The density, density of states near the Fermi level and mean nearest-neighbour distance of crystals that contain niobium

The table lists the density, density of states near the Fermi level and mean nearest-neighbour distance of 10 crystals that contain niobium, calculated with PBE in GPAW. Note on the mass column: these values follow from the formulas and are not calculated results.

```
crystal,structure,density (g/cm³),DOS within 0.2 eV of the Fermi level (states/eV per atom),mean nearest-neighbour distance (Å),mean atomic mass (u)
TaNbS8,P422,4.623,0.235,2.2765,53.03
Nb3In,Pm-3n,8.684,1.574,2.7381,98.38
Nb2S5,I4/mmm,2.377,0.454,2.3336,49.44
NbGe2,P6_222,8.040,0.424,2.6864,79.39
TaNbSe8,P422,6.482,0.259,2.5976,90.56
NbNiWMo,F-43m,11.718,1.226,2.7077,107.85
Nb2CN,P4/mmm,8.017,0.429,2.2203,52.96
Nb3MoSi4,Pm,6.622,0.599,2.5333,60.88
TaNbC,P3m1,11.259,0.289,2.1958,95.29
TaNbS5,Pm,4.160,0.576,2.3915,62.02
```

The density mostly follows the mean atomic mass: crystals with a higher mean atomic mass generally show a higher density. Compare TaNbS5 with Nb2CN: the mean atomic mass is higher for TaNbS5 (62.02 u) than for Nb2CN (52.96 u), while the density of TaNbS5 (4.160 g/cm³) is lower than that of Nb2CN (8.017 g/cm³). This is an exception to the tendency. The atoms of TaNbS5 weigh more on average than those of Nb2CN, yet TaNbS5 is less dense. The reason is the volume per atom, which is 24.757 Å³ for TaNbS5 and 10.969 Å³ for Nb2CN. With 11.718 g/cm³, the density of NbNiWMo is the highest in the table. The density of Nb2S5, 2.377 g/cm³, is the lowest.